### Calculated band gaps of crystals that contain scandium

For 8 crystals that contain scandium, the table gives the band gaps as calculated with PBE+SOC in SIESTA 5.4.2. The crystal structures had been relaxed beforehand with PBE. The mean atomic mass requires no calculation of the crystal. It follows from the formula alone.

| crystal | band gap (eV) | mean atomic mass (u) |
|---|---|---|
| ScGaN2 (P4/mmm) | 0.000 | 35.67 |
| Sc2AlGaAs4 (P4/mmm) | 0.000 | 60.79 |
| Sc2AlGaSb4 (P4/mmm) | 0.000 | 84.21 |
| Sc2AlGaP4 (P4/mmm) | 0.000 | 38.81 |
| ScGaN2 (P3m1) | 2.067 | 35.67 |
| YScGa4N6 (Cm) | 2.643 | 41.40 |
| ScAlN2 (P3m1) | 3.194 | 24.99 |
| KScF4 (I-4m2) | 6.046 | 26.67 |

Among the crystals, 4 contain aluminium. Their band gaps average 0.798 eV, those of the others 2.689 eV. In most cases, where the mean atomic mass is higher, the band gap is smaller. YScGa4N6 and ScGaN2 (P4/mmm) depart from this pattern. The mean atomic mass is higher for YScGa4N6 (41.40 u) than for ScGaN2 (P4/mmm) (35.67 u), yet the band gap of YScGa4N6, at 2.643 eV, is larger than the 0.000 eV found for ScGaN2 (P4/mmm).